We ran r2SCAN calculations in the unnamed code on 12 crystals that contain antimony, and what you see in the table are the resulting formation energy, density and volume per atom. You get the mean atomic mass straight from the formula, so it isn't a calculated result.

| crystal | structure | formation energy (eV/atom) | density (g/cm³) | volume per atom (Å³) | mean atomic mass (u) |
|---|---|---|---|---|---|
| FeSb2 | Pnnm | 0.139 | 8.4 | 19.811 | 99.79 |
| FeNiSb | half-Heusler | -0.026 | 7.9 | 16.627 | 78.77 |
| V3Sb2 | R-3m | -0.209 | 7.4 | 17.773 | 79.27 |
| GeSb2Te4 | R-3m | 0.046 | 6.6 | 29.880 | 118.08 |
| GaIn4Sb3As2 | Cm | -0.271 | 5.6 | 31.098 | 104.41 |
| Ga7Sb6P | R3m | -0.236 | 5.4 | 27.581 | 89.26 |
| Al2Ga6In4Sb9As3 | Cm | -0.276 | 5.3 | 29.295 | 93.84 |
| Cs2AuSbI6 | P4/mmm | -0.989 | 5.1 | 43.440 | 134.59 |
| Al3Ga2InSb4P2 | C2 | -0.325 | 4.6 | 26.855 | 73.68 |
| Li2Sb2Se3S | Pm | -0.708 | 4.5 | 24.148 | 65.80 |
| MgZnSi2Sb2As2 | C2 | -0.169 | 4.4 | 25.500 | 67.40 |
| B6SbP5 | P31m | -0.290 | 3.8 | 12.577 | 28.46 |

Among these crystals, Cs2AuSbI6 has the largest volume per atom, 43.440 Å³, while B6SbP5 has the smallest, 12.577 Å³. So volume per atom and mean atomic mass tend to rise together, and a larger volume per atom generally means a higher mean atomic mass. Against the trend, Al3Ga2InSb4P2 has a larger volume per atom than FeSb2, 26.855 Å³ against 19.811 Å³, and a mean atomic mass that is lower, 73.68 u against 99.79 u.